Calculated substitution energy, distance to the site's neighbours and change in volume per atom are tabulated for 8 lead-doped crystals. Calculations were done with r2SCAN in VASP 6.6.1.

| crystal | crystal structure | defect | substitution energy (eV) | mean distance to neighbours (Å) | change in volume (%) |
|---|---|---|---|---|---|
| In4Te3 | R-3m | Pb-doped, cell of 28 atoms | -0.20 | 3.223 | 1.303 |
| InTe | rock salt | Pb-doped, cell of 32 atoms | -0.01 | 3.183 | 1.030 |
| AlCuTe2 | I-42d | Pb-doped, cell of 32 atoms | 1.44 | 2.968 | 2.531 |
| Ta2Al5Ag | P4/mmm | Pb-doped, cell of 32 atoms | -0.37 | 2.901 | 1.098 |
| InNi3Sn2 | P6/mmm | Pb-doped, cell of 36 atoms | 0.78 | 2.667 | 0.509 |
| ScTaO4 | P2/c | Pb-doped, cell of 24 atoms | 8.09 | 2.292 | 3.553 |
| InN | wurtzite | Pb-doped, cell of 36 atoms | 1.97 | 2.230 | 1.236 |
| BN | zinc blende | Pb-doped, cell of 54 atoms | 16.86 | 1.996 | 6.740 |

A larger change in volume per atom mostly goes with a higher substitution energy here. Against this trend, the substitution energy of Pb-doped In4Te3 (-0.20 eV) is lower than that of Pb-doped InNi3Sn2 (0.78 eV), even though the change in volume per atom of Pb-doped In4Te3 (1.303 %) is larger than that of Pb-doped InNi3Sn2 (0.509 %). All defects are taken as neutral, with energies referred to exchange of atoms with the pure elements.